Calculated volume per atom and net spin moment per atom of crystals of four elements

For 7 crystals of four elements, we calculated the volume per atom and net spin moment per atom with PBE, using VASP 6.6.1, and the results are collected in the table below. Unlike the other columns, the mean atomic mass comes from the formula rather than from the calculations.

```
crystal     structure  mean atomic mass (u)  volume per atom (Å³)  net moment per atom (μB)
Fe4Co2AgAu       Pmmm                  80.8                 13.27                     1.757
Mn3Cu2MoC       Fd-3m                  57.1                 11.90                     0.934
KFeSeS             Cc                  51.5                 26.23                     0.666
Li2ScVO4         P2/m                  21.7                  9.68                     0.250
Ta2NiSnO8        C2/m                  55.6                 14.14                     0.167
Y2Co3Ni9P7        P-6                  52.4                 12.25                     0.028
Hf9Fe3WP     P6_3/mmc                 142.1                 18.47                     0.000
```

Among these crystals, Fe4Co2AgAu has the largest net spin moment per atom at 1.757 μB, while Hf9Fe3WP has the smallest at 0.000 μB. No clear connection between the net spin moment per atom and the volume per atom emerges from these values.